## Computed minimum direct gaps for crystals of three elements

For 8 crystals of three elements, the minimum direct gaps were calculated with HSE06@PBE using GPAW. The results are tabulated below. The calculations started from structures already relaxed with r2SCAN. The mean atomic mass in the table was not calculated in these runs. It follows from the formula.

| crystal | structure | minimum direct gap (eV) | mean atomic mass (u) |
|---|---|---|---|
| Si11GeN16 | P1 | 6.00 | 22 |
| CsSrBr3 | Pnma | 5.48 | 92 |
| Lu3NbO7 | Cmmm | 4.72 | 66 |
| Mg7HgTe8 | Pm | 2.13 | 87 |
| Zn6Te5S | P-4m2 | 1.97 | 89 |
| Al4GaSb5 | Imm2 | 1.70 | 79 |
| MgPbSe2 | R-3m | 1.43 | 97 |
| Pb8Se5S3 | Pmm2 | 0.70 | 134 |

The table showed a tendency for the minimum direct gap to be smaller in crystals whose mean atomic mass was higher. Against this tendency, the minimum direct gap of CsSrBr3 (5.48 eV) was larger than that of Al4GaSb5 (1.70 eV), even though CsSrBr3 had the higher mean atomic mass (92 u against 79 u).